Below you will find 10 crystals of three elements, each with its volume per atom and density as calculated in SIESTA with AM05.

| crystal | structure | volume per atom (Å³) | density (g/cm³) |
|---|---|---|---|
| ScTaO4 | P-4m2 | 10.4 | 7.68 |
| Ti2ZnSi | Pmmm | 14.3 | 5.48 |
| AgAsO2 | C2/m | 15.3 | 5.82 |
| Li6AsP | P-6m2 | 15.5 | 1.98 |
| Ni4Te3Se | P-6m2 | 17.3 | 8.37 |
| Ti2SnO6 | C222 | 20.8 | 2.76 |
| TaInSe2 | P-6m2 | 23.4 | 8.05 |
| TaTeS | F-43m | 23.9 | 7.90 |
| Si2TeS3 | C2 | 25.8 | 3.00 |
| Cs2MoBr6 | Fm-3m | 33.4 | 4.64 |

In this table the volume per atom and the density show no clear relation to each other. Density is the mean atomic mass divided by the volume per atom. With mass in u and volume in Å³, multiply by 1.6605 to get g/cm³. AgAsO2 and Li6AsP have nearly the same volume per atom (15.3 Å³ and 15.5 Å³), but their density differs clearly: 5.82 g/cm³ against 1.98 g/cm³.